**Volume per atom and density across crystals that contain scandium**

Calculated volume per atom and density for 7 crystals that contain scandium. Method: LDA. Code: GPAW.

| crystal | structure | volume per atom (Å³) | density (g/cm³) |
|---|---|---|---|
| LiScO2 | P4_12_12 | 12.3 | 2.8 |
| ScGaO3 | P6_3/mmc | 10.9 | 5.0 |
| ScGa2N3 | P3m1 | 12.2 | 5.1 |
| ScAlCdCu | F-43m | 16.1 | 6.4 |
| ScRh | CsCl type | 15.7 | 7.8 |
| ScInPd2 | Heusler | 16.5 | 9.4 |
| ScIr | CsCl type | 15.8 | 12.5 |

ScIr has the highest density in the table, 12.5 g/cm³. LiScO2 has the lowest, 2.8 g/cm³. Most crystals here follow one pattern. The higher the density, the larger the volume per atom. A few break it. Not all pairs follow. For ScGaO3, density is 5.0 g/cm³ and volume per atom is 10.9 Å³. For LiScO2, density is 2.8 g/cm³ and volume per atom is 12.3 Å³. So the higher density comes with the smaller volume per atom here. Density is the mean atomic mass divided by the volume per atom. With mass in u and volume in Å³, multiply by 1.6605 to get g/cm³.

With LDA, volumes are usually a little too small. Densities are a little too high as a result.